## On the elastic constant C33, Poisson's ratio, bulk modulus and density of crystals of space group P-6m2

Calculations with SevenNet-0 in SevenNet 0.13.0 yield the elastic constant C33, Poisson's ratio, bulk modulus and density of 9 crystals of space group P-6m2, which the table collects.

| crystal | C33 (GPa) | Poisson's ratio | bulk modulus (GPa) | density (g/cm³) |
|---|---|---|---|---|
| Ta3Nb2N5 | 765 | 0.30 | 333 | 12.04 |
| TaNb3N4 | 482 | 0.37 | 309 | 9.83 |
| Ta3V2N5 | 663 | 0.38 | 281 | 11.64 |
| HfTiN2 | 550 | 0.31 | 279 | 9.86 |
| NiCuPt2 | 309 | 0.39 | 238 | 15.33 |
| Sc2GaInO6 | 217 | 0.33 | 163 | 4.96 |
| GaInBi2O6 | 190 | 0.37 | 139 | 7.83 |
| AlGaIn2Se6 | 77 | 0.45 | 54 | 5.23 |
| NaAuHg | 20 | 0.31 | 28 | 10.03 |

In most cases, where the elastic constant C33 is higher, the bulk modulus is higher too. Ta3V2N5 and TaNb3N4 depart from this pattern. The elastic constant C33 is higher for Ta3V2N5 (663 GPa) than for TaNb3N4 (482 GPa), yet the bulk modulus of Ta3V2N5, at 281 GPa, is lower than the 309 GPa found for TaNb3N4. Taking the 4 crystals that contain nitrogen as a group, their mean bulk modulus is 300 GPa, against 124 GPa for all others. Of the crystals in the table, Ta3Nb2N5 has the highest bulk modulus, 333 GPa, and NaAuHg the lowest bulk modulus, 28 GPa.